The band gap and density of 10 crystals that contain sulfur in this table come from PBE+D3(BJ) calculations in VASP.

| crystal | structure | band gap (eV) | density (g/cm³) |
|---|---|---|---|
| PbS | CsCl type | 0.00 | 8.54 |
| MgBe2S4 | P-3m1 | 0.00 | 2.61 |
| WS2 | Pmc2_1 | 0.00 | 7.62 |
| CsTa2S4 | P-6m2 | 0.00 | 6.96 |
| As10Se12S3 | P1 | 0.14 | 4.27 |
| Hf5Se8S2 | Cm | 0.38 | 7.38 |
| FeS2 | Pnnm | 0.96 | 5.05 |
| ZnS | wurtzite | 2.25 | 4.15 |
| BeS | zinc blende | 3.06 | 2.44 |
| MgS | wurtzite | 3.55 | 2.11 |

Where the density is higher, the band gap is usually smaller. The trend fails for Hf5Se8S2 against MgBe2S4. Density: 7.38 g/cm³ and 2.61 g/cm³. Band gap: 0.38 eV and 0.00 eV. So Hf5Se8S2 has the higher density, yet its band gap is larger.

Band gaps calculated with PBE+D3(BJ) usually fall below measured values.